I ran PBEsol calculations in GPAW 26.7.0 for 10 films with (110) faces, and the table gives the resulting work function and surface energy.

```
crystal        crystal structure    film  work function (eV)  surface energy (J/m²)
NaPb(110)                 P4/mmm  11.9 Å               3.183                  0.352
LiPb(110)              CsCl type  12.4 Å               3.730                  0.531
Li(110)                      fcc  10.7 Å               2.972                  0.554
Al4Pt(110)                  I4/m   8.8 Å               4.436                  0.773
NiCu2(110)              fluorite  11.4 Å               4.891                  1.493
TaAs2(110)                  C2/m  12.5 Å               5.032                  1.580
NiCuSi(110)         half-Heusler   9.5 Å               4.790                  1.614
AlCoNiRu(110)              F-43m   8.1 Å               4.749                  2.292
MnCo2Si(110)             Heusler   5.9 Å               4.866                  2.468
Fe(110)                      bcc  13.8 Å               4.968                  2.913
```

The lowest surface energy belonged to NaPb(110) (0.352 J/m²) and the highest surface energy to Fe(110) (2.913 J/m²). Crystals with a higher surface energy mostly had a larger work function as well. AlCoNiRu(110) and NiCu2(110) did not fit this. The surface energy of AlCoNiRu(110) was higher (2.292 J/m² against 1.493 J/m²), but its work function was smaller, 4.749 eV against 4.891 eV.